# Mean nearest-neighbour distance and ionisation energy of films with (0001) faces

We collect here the mean nearest-neighbour distance and ionisation energy of 10 films with (0001) faces. Each value was computed with PBE using CP2K 2026.2.

```
crystal          crystal structure                    film  mean nearest-neighbour distance (Å)  ionisation energy (eV)
Rh2O3(0001)                   R-3c                   9.4 Å                                1.999                    4.99
Ga2O3(0001)                   R-3c                   4.5 Å                                1.854                    6.17
SiO2(0001)                  P3_121                   9.1 Å                                1.600                    8.58
GeO2(0001)                  P3_221                   9.5 Å                                1.759                    8.29
Al2O3(0001)                   R-3c                   6.5 Å                                1.791                    7.01
AlGaO3(0001)                     –  9 Å, Ga at the surface                                1.876                    6.57
ScAl2GaO6(0001)                  –  9 Å, Sc at the surface                                1.893                    3.78
Rh2S3(0001)                      –  8 Å, Rh at the surface                                2.292                    5.05
Si3N4(0001)                 P6_3/m                   5.9 Å                                1.668                    6.36
Al2Rh4S9(0001)                   –  8 Å, Al at the surface                                2.333                    5.96
```

Crystals with a larger mean nearest-neighbour distance tend to have a lower ionisation energy. The trend does not hold for Al2Rh4S9(0001) relative to ScAl2GaO6(0001). The mean nearest-neighbour distance is larger for Al2Rh4S9(0001) (2.333 Å) than for ScAl2GaO6(0001) (1.893 Å). The ionisation energy of Al2Rh4S9(0001) (5.96 eV) is nonetheless higher than that of ScAl2GaO6(0001) (3.78 eV).

Another exception involves Al2O3(0001) and Si3N4(0001). Here Al2O3(0001) has a larger mean nearest-neighbour distance, 1.791 Å versus 1.668 Å. Its ionisation energy of 7.01 eV is still higher than the 6.36 eV of Si3N4(0001). Averaged over the 3 crystals that contain rhodium, the ionisation energy is 5.33 eV. For the rest of the table the mean is 6.68 eV. Of the crystals listed, SiO2(0001) has the highest ionisation energy, at 8.58 eV. The lowest ionisation energy belongs to ScAl2GaO6(0001), at 3.78 eV. The mean nearest-neighbour distance is almost identical for AlGaO3(0001) (1.876 Å) and ScAl2GaO6(0001) (1.893 Å). The ionisation energy, by contrast, is 6.57 eV for AlGaO3(0001) and 3.78 eV for ScAl2GaO6(0001).